Computed distance to the site's neighbours, change in volume per atom and density of states near the Fermi level for point defects in crystals that contain phosphorus

Each of the 8 point defects in crystals that contain phosphorus below appears with its distance to the site's neighbours, change in volume per atom and density of states near the Fermi level. The values come from calculations with PBEsol in VASP.

```
crystal	crystal structure	defect	mean distance to neighbours (Å)	change in volume (%)	DOS within 0.4 eV of the Fermi level (states/eV per atom)
Ga4Sb3P	P-43m	16.7% Sn	2.60	-0.11	0.190
In2SbP	R-3m	14.3% Sn	3.08	0.07	0.436
SnP	rock salt	Si-doped, cell of 32 atoms	2.76	0.06	0.332
Al4PN3	P3m1	16.7% C	1.94	0.96	0.103
BaPtP	P2_13	25% Te	2.68	6.92	0.431
KNi2Sb2P2	Immm	25% Al	2.36	4.34	0.363
InBP2	R3m	Ge-doped, cell of 28 atoms	2.34	-2.04	0.164
Ga3AsPN	Cm	16.7% S	2.44	-0.24	0.082
```

The distance to the site's neighbours ranges from 1.94 Å for Al4PN3 with 16.7% C to 3.08 Å for In2SbP with 14.3% Sn. A higher density of states near the Fermi level usually goes with a larger distance to the site's neighbours, although the trend is not strict. One exception involves KNi2Sb2P2 with 25% Al and Ga4Sb3P with 16.7% Sn. Although KNi2Sb2P2 with 25% Al has the higher density of states near the Fermi level, with 0.363 states/eV per atom against 0.190 states/eV per atom, its distance to the site's neighbours of 2.36 Å is smaller than that of Ga4Sb3P with 16.7% Sn, 2.60 Å. A further exception involves Ge-doped InBP2 and Ga3AsPN with 16.7% S. The density of states near the Fermi level of Ge-doped InBP2 is higher than that of Ga3AsPN with 16.7% S (0.164 states/eV per atom versus 0.082 states/eV per atom), but the distance to the site's neighbours of Ge-doped InBP2, at 2.34 Å, is smaller than the 2.44 Å of Ga3AsPN with 16.7% S.